For 8 crystals that contain palladium, the minimum direct gaps were computed at the HSE06@PBE level with GPAW 26.7.0. The results are collected in the table. Prior to these calculations, all structures were relaxed using PBE. The mean atomic mass given in the table is derived from the formula, not from the calculations.

```
crystal	structure	minimum direct gap (eV)	mean atomic mass (u)
Cs2PdC2	P-3m1	2.75	79.25
Cs2PdCl6	Fm-3m	2.71	64.99
BePdF6	R-3	3.63	28.68
Mg4PdO6	R-3c	3.71	27.24
Cs2PdAs2	Cmcm	1.83	104.42
Cs2PdCl4	P4/mmm	3.31	73.43
KAgPdBr4	Pmmm	2.29	81.86
Li2PdO2	Immm	3.57	30.46
```

Where the minimum direct gap is larger, the mean atomic mass is, as a rule, lower. This tendency is not followed by Cs2PdC2 and Cs2PdCl6. Although Cs2PdC2 has the larger minimum direct gap (2.75 eV against 2.71 eV), its mean atomic mass is higher (79.25 u against 64.99 u).

The minimum direct gap ranges from 1.83 eV for Cs2PdAs2 to 3.71 eV for Mg4PdO6. Averaged over the 4 crystals that contain caesium, the minimum direct gap is 2.65 eV. For the other crystals the average is 3.30 eV.